Calculated mean nearest-neighbour distance and density of crystals that contain arsenic

This brief covers 11 crystals that contain arsenic. Their mean nearest-neighbour distance and density, as listed in the table, were calculated with PBEsol in Quantum ESPRESSO. The mean atomic mass is not a calculated result but follows directly from the chemical formula.

```json
[
  {"crystal": "LaCuAs2", "structure": "P4/nmm", "mean atomic mass (u)": 88.1, "mean nearest-neighbour distance (Å)": 2.7019, "density (g/cm³)": 7.25},
  {"crystal": "GaIn4SbAs4", "structure": "I-4m2", "mean atomic mass (u)": 95.0, "mean nearest-neighbour distance (Å)": 2.6142, "density (g/cm³)": 5.59},
  {"crystal": "Al2InSb2As", "structure": "P3m1", "mean atomic mass (u)": 81.2, "mean nearest-neighbour distance (Å)": 2.5882, "density (g/cm³)": 4.69},
  {"crystal": "Sc2TlAs2P", "structure": "P-6m2", "mean atomic mass (u)": 79.2, "mean nearest-neighbour distance (Å)": 2.5823, "density (g/cm³)": 4.94},
  {"crystal": "AlIn5As5P", "structure": "Pm", "mean atomic mass (u)": 83.9, "mean nearest-neighbour distance (Å)": 2.5591, "density (g/cm³)": 5.21},
  {"crystal": "AlIn3As4", "structure": "Pm", "mean atomic mass (u)": 83.9, "mean nearest-neighbour distance (Å)": 2.5452, "density (g/cm³)": 5.21},
  {"crystal": "Ga3In2As3P2", "structure": "Imm2", "mean atomic mass (u)": 72.6, "mean nearest-neighbour distance (Å)": 2.4485, "density (g/cm³)": 5.09},
  {"crystal": "Al2AsP", "structure": "P-4m2", "mean atomic mass (u)": 40.0, "mean nearest-neighbour distance (Å)": 2.4056, "density (g/cm³)": 3.07},
  {"crystal": "LaCrAsO", "structure": "P4/nmm", "mean atomic mass (u)": 70.5, "mean nearest-neighbour distance (Å)": 2.3915, "density (g/cm³)": 6.54},
  {"crystal": "AlGa3As2P2", "structure": "Cmm2", "mean atomic mass (u)": 56.0, "mean nearest-neighbour distance (Å)": 2.3899, "density (g/cm³)": 4.35},
  {"crystal": "ScAsO4", "structure": "I4_1/amd", "mean atomic mass (u)": 30.6, "mean nearest-neighbour distance (Å)": 1.7856, "density (g/cm³)": 4.37}
]
```

- The mean nearest-neighbour distance ranges from 1.7856 Å for ScAsO4 to 2.7019 Å for LaCuAs2.
- The table shows a tendency for mean nearest-neighbour distance and mean atomic mass to increase together: where the mean nearest-neighbour distance is larger, the mean atomic mass is mostly higher.
- The tendency does not hold for Sc2TlAs2P and AlIn3As4. Although Sc2TlAs2P has a larger mean nearest-neighbour distance (2.5823 Å, against 2.5452 Å for AlIn3As4), its mean atomic mass of 79.2 u is lower than the 83.9 u of AlIn3As4.
- Al2AsP and LaCrAsO have nearly the same mean nearest-neighbour distance (2.4056 Å and 2.3915 Å) but clearly different values of mean atomic mass (40.0 u and 70.5 u).

Calculations of this kind do not establish whether all of these crystals can be made, and some of them exist only on paper.